### The minimum direct gaps of crystals that contain tantalum

For 14 crystals that contain tantalum I calculated the minimum direct gaps with HSE06@PBE, using GPAW, and the following table sets out the results. For the structures I relied on a prior relaxation with PBE, a separate method from the one behind these numbers. The column with the mean atomic mass needs no calculation, since the formula already fixes it.

| crystal | structure | mean atomic mass (u) | minimum direct gap (eV) |
|---|---|---|---|
| Sr2TaAlO6 | P4/mmm | 48 | 3.559 |
| Na3TaNb2O9 | P-3m1 | 39 | 3.865 |
| TaCd2BiO6 | R-3 | 71 | 3.116 |
| CsLiTa2O6 | Amm2 | 60 | 4.973 |
| La2YTaO7 | Cmmm | 60 | 5.065 |
| Ba2TaBiO6 | Pmm2 | 76 | 3.349 |
| Ba2LaTaO6 | Fm-3m | 69 | 5.194 |
| LiTaO3 | R3c | 47 | 5.602 |
| TaNbO5 | C2/m | 51 | 3.663 |
| Li2TaPO6 | R-3 | 32 | 5.737 |
| TaAl3O7 | Cmmm | 34 | 3.164 |
| Li5TaSe5 | C2/m | 56 | 1.393 |
| HfTa2ZnO8 | P2 | 61 | 5.713 |
| LaLuTa2O8 | C2 | 67 | 6.056 |

At one end of the range in minimum direct gap stands LaLuTa2O8 with 6.056 eV, at the other Li5TaSe5 with 1.393 eV. In this set, the minimum direct gap and the mean atomic mass appear to vary independently of each other. TaCd2BiO6 and TaAl3O7 have nearly the same minimum direct gap (3.116 eV and 3.164 eV), but their mean atomic mass differs clearly: 71 u against 34 u.